### Crystals of three elements: density and formation energy

Listed below are 9 crystals of three elements with their density and formation energy, as calculated with PET-OMat-S+D3(BJ) in UPET. Unlike the other columns, the mean atomic mass was derived from the formula rather than calculated.

\begin{tabular}{lrrrr}
\hline
crystal & structure & density (g/cm³) & mean atomic mass (u) & formation energy (eV/atom) \\
\hline
Al3InN4 & P3m1 & 4.490 & 31 & -1.09 \\
Ga2InN3 & C222 & 6.393 & 49 & -0.38 \\
WMoTe4 & Cm & 8.978 & 132 & -0.18 \\
HfSi5N8 & Pm & 4.481 & 31 & -1.21 \\
GaIn2As3 & Cmc2\_1 & 5.463 & 87 & -0.20 \\
Si3Ge3N8 & P-6 & 4.306 & 30 & -0.73 \\
CuAuI2 & P3m1 & 7.237 & 129 & -0.16 \\
Ga2SbAs & P-4m2 & 5.400 & 84 & -0.16 \\
LiMgN & P4\_2/mmc & 2.489 & 15 & -0.77 \\
\hline
\end{tabular}

Crystals with a higher formation energy tended to have a higher mean atomic mass as well. The tendency did not hold for LiMgN and HfSi5N8. With a higher formation energy (−0.77 eV/atom against −1.21 eV/atom), LiMgN nevertheless had the lower mean atomic mass of the two (15 u against 31 u). Averaged over the 5 crystals that contain nitrogen, the formation energy was −0.84 eV/atom, and over the rest −0.17 eV/atom.